The transverse speed of sound and elastic constant C33 were calculated for 7 crystals of space group P3m1. The method is PBE. The program is the unnamed code.

<table>
<tr><th>crystal</th><th>transverse speed of sound (km/s)</th><th>C33 (GPa)</th></tr>
<tr><td>AlBPN</td><td>6.247</td><td>380.41</td></tr>
<tr><td>Hg6TeSe5</td><td>1.311</td><td>69.49</td></tr>
<tr><td>Al3GaIn2Sb6</td><td>2.242</td><td>91.46</td></tr>
<tr><td>CdSn2Te2Se</td><td>1.600</td><td>52.07</td></tr>
<tr><td>Al2SbAs</td><td>2.881</td><td>120.93</td></tr>
<tr><td>WMoN2</td><td>2.625</td><td>624.60</td></tr>
<tr><td>ZnCuO2</td><td>2.397</td><td>194.88</td></tr>
</table>

The transverse speed of sound ranges from 1.311 km/s for Hg6TeSe5 to 6.247 km/s for AlBPN. Crystals with a higher elastic constant C33 mostly have a higher transverse speed of sound. Hg6TeSe5 is an exception. Its elastic constant C33 is higher than that of CdSn2Te2Se (69.49 GPa against 52.07 GPa). But its transverse speed of sound is lower: 1.311 km/s against 1.600 km/s. The 3 crystals that contain aluminium have a mean transverse speed of sound of 3.790 km/s. The others have a mean of 1.983 km/s.